# Calculated band gap, effective electron mass, mean nearest-neighbour distance and effective hole mass across crystals that contain gallium

This table covers 10 crystals that contain gallium. Its columns show the band gap, effective electron mass, mean nearest-neighbour distance and effective hole mass. Each value is the result of a calculation with PBE+D3(BJ), done in SIESTA.

```
crystal             band gap (eV)  electron mass (mₑ)  mean nearest-neighbour distance (Å)  hole mass (mₑ)
GaN (wurtzite)                1.8               0.158                                1.962            0.43
Al3Ga2InSe4S2 (Cm)            1.2               0.461                                2.432            0.36
AlGaInSe2S (Cm)               1.1               0.178                                2.449            0.33
Al5Ga3SbP7 (Cm)               0.5               0.370                                2.384            0.29
Al2GaIn3Se4S2 (Cm)            1.0               0.147                                2.510            0.29
AlGa7SbP7 (Cm)                0.4               0.160                                2.386            0.25
Ga4TeSe3 (Cm)                 0.5               0.098                                2.495            0.16
AlGa2As3 (R3)                 0.7               0.057                                2.468            0.13
Al2Ga2SbAs3 (Cm)              0.8               0.061                                2.494            0.13
Ga2TeSe (P-3m1)               0.4               0.074                                2.530            0.12
```

There is a clear trend. A larger effective hole mass tends to come with a larger band gap. A few crystals may break it. Al5Ga3SbP7 and Al2Ga2SbAs3 go against the trend. The effective hole mass is 0.29 mₑ for Al5Ga3SbP7 and 0.13 mₑ for Al2Ga2SbAs3. But the band gap is 0.5 eV for Al5Ga3SbP7 and 0.8 eV for Al2Ga2SbAs3, so it is smaller for Al5Ga3SbP7. Split the table in two. The 3 crystals that contain antimony average 0.6 eV in band gap, the rest 1.0 eV.